# Table of calculated gap between filled and empty levels and defect formation energy: oxygen interstitials

This memo collects calculated gap between filled and empty levels and defect formation energy for 9 oxygen interstitials. The calculations were run with PBE in VASP.

```
crystal    crystal structure                            defect  gap between filled and empty levels (eV)  defect formation energy (eV)
GaAlP2                   R3m  O interstitial, cell of 29 atoms                                      1.55                        -1.933
Al2O3                   C2/m  O interstitial, cell of 61 atoms                                      3.83                         2.339
LiAg3O2                 Ibam  O interstitial, cell of 25 atoms                                      0.13                         1.245
GaN                rock salt  O interstitial, cell of 33 atoms                                      0.66                         0.816
Si3GeO8                 P2/m  O interstitial, cell of 49 atoms                                      3.30                         4.703
AlGaIn2N4                I-4  O interstitial, cell of 33 atoms                                      0.67                         0.895
Ba2ZrTiO6              Fm-3m  O interstitial, cell of 31 atoms                                      2.30                         1.494
Na2SO4                  Fddd  O interstitial, cell of 29 atoms                                      3.98                         2.165
LiNbO3                   R3c  O interstitial, cell of 41 atoms                                      2.88                         1.680
```

The gap between filled and empty levels ranges from 0.13 eV for the O interstitial in LiAg3O2 to 3.98 eV for the O interstitial in Na2SO4. The gap between filled and empty levels and the defect formation energy mostly move in the same direction. A crystal with a larger gap between filled and empty levels usually also has a higher defect formation energy. Compare the O interstitial in GaAlP2 and the O interstitial in LiAg3O2: the gap between filled and empty levels is larger for the O interstitial in GaAlP2 (1.55 eV as opposed to 0.13 eV), yet the defect formation energy of the O interstitial in GaAlP2 is lower, at -1.933 eV against 1.245 eV. Of the crystals in the table, 6 contain oxygen. Their mean gap between filled and empty levels is 2.74 eV, while the remaining crystals average 0.96 eV. Each defect is neutral, and the pure elements serve as the source and sink for the atoms exchanged.